### Density of states near the Fermi level and volume per atom of crystals of two elements

Here are the calculated density of states near the Fermi level and volume per atom of 8 crystals of two elements. Method: PBE, run in Quantum ESPRESSO.

```
crystal    structure  DOS within 0.2 eV of the Fermi level (states/eV per atom)  volume per atom (Å³)
Be2Cu    cubic Laves                                                       0.15                  8.97
TaRu3     Cu3Au type                                                       1.15                 14.78
TiAl3         I4/mmm                                                       0.44                 15.91
TiAl            R-3m                                                       1.11                 16.81
ScP        rock salt                                                       0.13                 18.71
CuCl2         P2_1/c                                                       0.62                 20.74
TaSi        P6_3/mmc                                                       0.83                 20.92
LiHf2         I4/mmm                                                       0.56                 21.07
```

In density of states near the Fermi level, ScP sits at the bottom with 0.13 states/eV per atom. TaRu3 sits at the top with 1.15 states/eV per atom. In this set, the volume per atom does not follow the density of states near the Fermi level in any clear way.

PBE tends to overestimate volumes slightly. This makes the densities slightly too low.